Calculated values of formation energy and mean nearest-neighbour distance for 12 crystals that contain tantalum are given below. All runs used MACE-MPA-0 in MACE.

```
crystal	structure	formation energy (eV/atom)	mean nearest-neighbour distance (Å)
Sc2TaNbO8	Pnc2	-3.2078	1.981
TaNbAg2O6	R3	-2.0408	2.037
NaTaO3	R3c	-2.8124	2.056
Ta4Al3C6	P6_3/mmc	-0.4080	2.093
TaVN2	Amm2	-0.9729	2.131
CaTa2PbO6	I-42m	-2.5781	2.160
TaNbCN	R3m	-0.8206	2.194
Ta3Nb2N5	Amm2	-1.0924	2.218
ZrTaC2	C2/m	-0.8071	2.260
TaNbS5	P2/m	-0.6071	2.317
Ta3SbSe10	P4mm	-0.1408	2.482
ScTaFe	Fmmm	-0.0688	2.622
```

The table showed a tendency for the mean nearest-neighbour distance to be larger in crystals whose formation energy was higher. One case ran the other way: Ta4Al3C6, with the higher formation energy (-0.4080 eV/atom against -1.0924 eV/atom for Ta3Nb2N5), had a mean nearest-neighbour distance of 2.093 Å, smaller than the 2.218 Å of Ta3Nb2N5.